Change in volume per atom and distance to the site's neighbours of point defects in crystals that contain tin

The change in volume per atom and distance to the site's neighbours given here for 12 point defects in crystals that contain tin are calculated values (MACE-MPA-0+D3(BJ), MACE 0.3.16).

```
crystal      crystal structure                                                                defect  change in volume (%)  mean distance to neighbours (Å)
TiNiSn                   I-4m2  Cu-doped, +0.75% biaxial strain in the (001) plane, cell of 24 atoms                 0.350                             2.59
PtSnSe2S2                 P3m1                                             V-doped, cell of 24 atoms                −3.261                             2.47
Ba2ZrSnO6                Fm-3m                                            Sb-doped, cell of 40 atoms                −0.198                             2.03
HfSnS4                   P-3m1                                                                25% Al                −2.132                             2.46
HfSn3O8                   Pmmm                                            Pd-doped, cell of 24 atoms                −1.215                             2.04
Sn4Se3S5                  P3m1                                                              8.33% Ta                −0.046                             2.48
TiSnO4                   I-4m2                                            Ga-doped, cell of 30 atoms                −1.113                             2.05
Sn2SeS3                   P3m1                                                              5.56% Bi                −0.565                             3.07
BaSnO3        cubic perovskite                                            Zr-doped, cell of 40 atoms                 0.685                             2.10
Pt2Sn3S10                 C2/m                                            Br-doped, cell of 45 atoms                 1.855                             2.84
Cd3Cu2Sn3O8                 C2                                            Al-doped, cell of 32 atoms                 0.506                             1.80
HfSn2SeS5                 P3m1                                            Br-doped, cell of 36 atoms                 0.481                             2.86
```

The change in volume per atom ranges from −3.261 % for V-doped PtSnSe2S2 to 1.855 % for Br-doped Pt2Sn3S10. No clear relation between the change in volume per atom and the distance to the site's neighbours is apparent in this table.